Distance to the site's neighbours, maximum gap near the Fermi level and change in volume per atom, calculated for nitrogen-doped crystals that contain selenium

For each of 9 nitrogen-doped crystals that contain selenium, the table gives the distance to the site's neighbours, maximum gap near the Fermi level and change in volume per atom as calculated with PBE+D3(BJ) in VASP 6.6.1.

```
crystal     crystal structure                                                             defect  mean distance to neighbours (Å)  max. gap near the Fermi level (eV)  change in volume (%)
Ga4Se3S                  P3m1                                          N-doped, cell of 32 atoms                             1.96                               0.670                 -3.20
GaInTeSe                  R3m  N-doped, +1% biaxial strain in the (0001) plane, cell of 28 atoms                             1.96                               0.464                 -2.46
HfSe2               CdI2 type                                          N-doped, cell of 27 atoms                             2.04                               0.450                 -2.33
HfSeS                    P3m1                                          N-doped, cell of 27 atoms                             2.04                               0.560                 -1.67
ZrHf2Se4S2                 Cm                                          N-doped, cell of 27 atoms                             2.05                               0.647                 -1.96
ZrHfSe2S2                P3m1                                          N-doped, cell of 24 atoms                             2.07                               0.272                 -1.64
Sn2Se3S                  P3m1                                          N-doped, cell of 24 atoms                             2.22                               0.283                 -4.25
SnSeS                    P3m1                                          N-doped, cell of 24 atoms                             2.22                               0.285                 -2.69
Sn2SeS3                  P3m1                                          N-doped, cell of 24 atoms                             2.23                               0.336                 -2.16
```

No clear link between the change in volume per atom and the distance to the site's neighbours appears in these data. N-doped ZrHfSe2S2 has the largest change in volume per atom (-1.64 %), while N-doped Sn2Se3S has the smallest change in volume per atom (-4.25 %).